**Computed values for crystals with the wurtzite structure: band gaps**

I calculated the band gaps of 10 crystals with the wurtzite structure with HSE06, using VASP, and put the results in the table below. Before these calculations, the geometries had already been relaxed with PBEsol. I didn't compute the mean atomic mass. It is simply worked out from the formula.

| crystal | band gap (eV) | mean atomic mass (u) |
|---|---|---|
| CuBr | 2.3 | 71.72 |
| MgSe | 3.7 | 51.64 |
| MgS | 4.5 | 28.18 |
| LiCl | 7.3 | 21.20 |
| BP | 1.7 | 20.89 |
| InSb | 0.5 | 118.29 |
| BeO | 9.5 | 12.51 |
| MgO | 5.1 | 20.15 |
| MgTe | 3.3 | 75.95 |
| HgTe | 0.0 | 164.09 |

BeO has the largest band gap in the table at 9.5 eV, and HgTe has the smallest band gap at 0.0 eV. Crystals with a higher mean atomic mass mostly have a smaller band gap, though not in every case. It doesn't hold for every pair. For MgSe I get a mean atomic mass of 51.64 u and a band gap of 3.7 eV, for BP a mean atomic mass of 20.89 u and a band gap of 1.7 eV, so MgSe has the higher mean atomic mass but its band gap is larger. LiCl and BP are a good example that a similar mean atomic mass doesn't mean a similar band gap. The mean atomic mass values are 21.20 u and 20.89 u, the band gap values 7.3 eV and 1.7 eV.